For 6 crystals that contain gallium, the table gives the elastic constant C13, Poisson's ratio and basal-plane lattice thermal conductivity at 300 K as obtained from PET-OMat-S calculations carried out with UPET.

| crystal | structure | C13 (GPa) | Poisson's ratio | basal-plane lattice thermal conductivity at 300 K (W/(m K)) |
|---|---|---|---|---|
| GaSb | wurtzite | 18.93 | 0.240 | 17.17 |
| Ga7Sb2As2P3 | R3m | 28.52 | 0.244 | 13.10 |
| AlGa2SbAs2 | P3m1 | 26.55 | 0.245 | 18.38 |
| GaAlSb2 | R3m | 23.31 | 0.248 | 28.72 |
| Ga2InP3 | I-4m2 | 51.30 | 0.256 | 49.66 |
| AlGa2In2P5 | I-4m2 | 52.18 | 0.264 | 35.71 |

The Poisson's ratio ranges from 0.240 for GaSb to 0.264 for AlGa2In2P5. On the whole, the Poisson's ratio is higher where the basal-plane lattice thermal conductivity at 300 K is higher. An exception is found in GaSb and Ga7Sb2As2P3, where the crystal with the higher basal-plane lattice thermal conductivity at 300 K, GaSb (17.17 W/(m K) against 13.10 W/(m K)), has the lower Poisson's ratio, 0.240 against 0.244. Averaged over the 3 crystals that contain phosphorus, the Poisson's ratio is 0.255. For the remaining crystals the mean is 0.244.